This table lists the band gap and minimum optical phonon frequency of 6 crystals that contain selenium, as calculated with PBEsol in VASP 6.6.1.

```
crystal   structure  band gap (eV)  min. optical phonon at Γ (cm⁻¹)
LuBSe3         R-3c            1.6                               11
MgZn3Se4        R3m            1.4                               40
Bi2SeO2      I4/mmm            0.4                               56
Cd3HgSe4       P3m1            0.0                               21
AgTe2Se      I4/mmm            0.0                               24
CdSeO3         R-3c            0.0                             -422
```

There is no clear link between minimum optical phonon frequency and band gap among these crystals. In the phonon table, negative frequencies stand for imaginary ones, which indicates that the structure is not stable in this form.